# Change in volume per atom, distance to the site's neighbours and maximum gap near the Fermi level across a set of antimony-doped crystals

We calculated the change in volume per atom, distance to the site's neighbours and maximum gap near the Fermi level of 13 antimony-doped crystals with r2SCAN, running the calculations in VASP 6.6.1. The table gathers the results.

```
crystal   crystal structure                      defect  change in volume (%)  mean distance to neighbours (Å)  max. gap near the Fermi level (eV)
Pb4SeS3                Pmmm  Sb-doped, cell of 32 atoms                  0.44                             3.08                               0.230
CdSe            zinc blende  Sb-doped, cell of 32 atoms                  2.35                             2.81                               1.041
SiGe            zinc blende  Sb-doped, cell of 32 atoms                  1.62                             2.63                               0.770
NbAg3Se4              P-43m  Sb-doped, cell of 32 atoms                  0.29                             2.72                               1.303
MgGeN2                 R-3m  Sb-doped, cell of 28 atoms                  6.29                             2.29                               1.508
Si4SnC5                P3m1  Sb-doped, cell of 40 atoms                  2.42                             2.11                               1.006
CsCdBr3            P6_3/mmc  Sb-doped, cell of 30 atoms                  2.49                             3.00                               2.832
Mg4ZnO5                R-3m  Sb-doped, cell of 40 atoms                  4.33                             2.31                               2.626
Mg2Si          antifluorite  Sb-doped, cell of 48 atoms                  1.12                             2.90                               0.385
SiGe3O8                Cmmm  Sb-doped, cell of 48 atoms                  4.26                             1.99                               2.355
Si5SnC6                  Cm  Sb-doped, cell of 24 atoms                  3.67                             2.08                               1.254
Si7Ge                   R3m  Sb-doped, cell of 32 atoms                  1.16                             2.56                               0.656
HgTe            zinc blende  Sb-doped, cell of 32 atoms                  1.99                             3.00                               0.285
```

For maximum gap near the Fermi level, the table runs from 0.230 eV for Sb-doped Pb4SeS3 up to 2.832 eV for Sb-doped CsCdBr3. As a rough rule, crystals with a larger change in volume per atom also tend to have a larger maximum gap near the Fermi level. The trend breaks for Sb-doped HgTe and Sb-doped NbAg3Se4: Sb-doped HgTe has a larger change in volume per atom (1.99 %, against 0.29 % for Sb-doped NbAg3Se4), but the maximum gap near the Fermi level of Sb-doped HgTe is smaller, at 0.285 eV against 1.303 eV. Sb-doped MgGeN2 and Sb-doped CsCdBr3 break the trend as well: Sb-doped MgGeN2 has the larger change in volume per atom (6.29 % against 2.49 %), yet its maximum gap near the Fermi level of 1.508 eV is smaller than the 2.832 eV of Sb-doped CsCdBr3.